A survey of crystals of two elements by calculated elastic constant C33 and c-axis thermal expansion coefficient at 300 K

In what follows, 14 crystals of two elements are compared by their elastic constant C33 and c-axis thermal expansion coefficient at 300 K, all calculated with PBEsol in Quantum ESPRESSO.

```
crystal,structure,C33 (GPa),c-axis thermal expansion coefficient at 300 K (×10⁻⁶/K)
SnO2,rutile,406,3.94
TaN,NiAs type,675,1.88
PdS,P4_2/mmc,249,6.48
HfAu2,I4/mmm,313,10.31
CuIr,WC type,403,12.76
VSe,WC type,349,11.01
TiAl3,I4/mmm,228,10.60
WP,WC type,548,5.05
LiI,wurtzite,24,11.68
YB2,P6/mmm,351,7.32
AlAg,WC type,198,12.02
NiAs,NiAs type,242,14.19
CaZn5,P6/mmm,181,14.25
PtSn,NiAs type,309,7.40
```

- Across the table, the elastic constant C33 is highest for TaN (675 GPa) and lowest for LiI (24 GPa).
- As a rule, the c-axis thermal expansion coefficient at 300 K tends to be smaller where the elastic constant C33 is higher.
- One exception is CuIr: its elastic constant C33 is higher than that of PdS (403 GPa against 249 GPa), yet its c-axis thermal expansion coefficient at 300 K, 12.76 ×10⁻⁶/K, is larger than that of PdS, 6.48 ×10⁻⁶/K.
- Similar in elastic constant C33 (406 GPa and 403 GPa), the crystals SnO2 and CuIr nonetheless differ markedly in c-axis thermal expansion coefficient at 300 K, at 3.94 ×10⁻⁶/K and 12.76 ×10⁻⁶/K.